Calculations with RPBE, run in VASP, provide the density of states near the Fermi level and maximum atomic spin moment of the 9 crystals of three elements in the table below. PBE provides the relaxed crystal structures that these calculations start from.

```json
[
  {"crystal": "LaNiO3 (R-3c)", "DOS within 0.2 eV of the Fermi level (states/eV per atom)": 0.33, "max. spin moment of an atom (μB)": 0.468},
  {"crystal": "LaFeO3 (R-3c)", "DOS within 0.2 eV of the Fermi level (states/eV per atom)": 0.55, "max. spin moment of an atom (μB)": 2.918},
  {"crystal": "SrCo2As2 (I4/mmm)", "DOS within 0.2 eV of the Fermi level (states/eV per atom)": 0.65, "max. spin moment of an atom (μB)": 0.517},
  {"crystal": "Co6WMo (P4/mmm)", "DOS within 0.2 eV of the Fermi level (states/eV per atom)": 0.66, "max. spin moment of an atom (μB)": 0.369},
  {"crystal": "Mn3FeSb4 (P2/m)", "DOS within 0.2 eV of the Fermi level (states/eV per atom)": 0.73, "max. spin moment of an atom (μB)": 3.262},
  {"crystal": "NbCo6Mo (P4/mmm)", "DOS within 0.2 eV of the Fermi level (states/eV per atom)": 0.83, "max. spin moment of an atom (μB)": 0.408},
  {"crystal": "FeNi4Pt2 (R-3m)", "DOS within 0.2 eV of the Fermi level (states/eV per atom)": 1.35, "max. spin moment of an atom (μB)": 2.898},
  {"crystal": "Ag2Pt3Ru5 (Cmmm)", "DOS within 0.2 eV of the Fermi level (states/eV per atom)": 1.45, "max. spin moment of an atom (μB)": 0.420},
  {"crystal": "Ni4PdPt (R-3m)", "DOS within 0.2 eV of the Fermi level (states/eV per atom)": 1.71, "max. spin moment of an atom (μB)": 0.536}
]
```

Knowing the maximum atomic spin moment of a crystal in this table tells us little about its density of states near the Fermi level. Although the maximum atomic spin moment of LaFeO3 (2.918 μB) almost equals that of FeNi4Pt2 (2.898 μB), their densities of states near the Fermi level differ clearly: 0.55 states/eV per atom against 1.35 states/eV per atom. Splitting the table, we find a mean maximum atomic spin moment of 3.026 μB for the 3 crystals that contain iron and of 0.453 μB for all others.